### Calculated change in volume per atom and distance to the site's neighbours of point defects in crystals that contain nitrogen

For 11 point defects in crystals that contain nitrogen, the table gives change in volume per atom and distance to the site's neighbours. The values come from PET-MAD-S 1.6 calculations that I run in UPET.

```
crystal    crystal structure                                              defect  change in volume (%)  mean distance to neighbours (Å)
Zr4Al2CN               P-3m1                          Ta-doped, cell of 32 atoms                 -0.99                            2.211
YSc2In2N5                R3m                                              20% Si                 12.88                            2.828
Hf2CN                 P4/mmm                                               25% S                  5.42                            2.443
Hf3CN2                 P-3m1  16.7% Zr, +0.8% biaxial strain in the (0001) plane                  0.37                            2.304
Al5GaN6                   Cm                                             8.33% O                 -0.21                            1.952
Al2InN3               Cmc2_1                                             8.33% O                 -0.29                            1.996
Ta2AlMoN2               P4mm                           S-doped, cell of 24 atoms                  4.01                            2.366
NbN                NiAs type                          Ag-doped, cell of 36 atoms                  0.93                            2.353
Ga2AsN                 P-4m2                          Sb-doped, cell of 32 atoms                  5.84                            2.594
YSc3Al2N6               Pmm2                                             8.33% O                  0.17                            2.262
Ti2CN                   R-3m                                             14.3% O                 -0.16                            2.212
```

- YSc2In2N5 with 20% Si has the largest distance to the site's neighbours in the table, 2.828 Å, and Al5GaN6 with 8.33% O the smallest, 1.952 Å.
- As a rule, though not a strict one, a crystal with a larger change in volume per atom also has a larger distance to the site's neighbours.
- Al5GaN6 with 8.33% O and Ta-doped Zr4Al2CN go against this: Al5GaN6 with 8.33% O has the larger change in volume per atom (-0.21 % against -0.99 %), yet its distance to the site's neighbours is smaller, 1.952 Å against 2.211 Å.
- Of the crystals in the table, 5 contain aluminium. Their mean distance to the site's neighbours is 2.157 Å, against 2.456 Å for the others.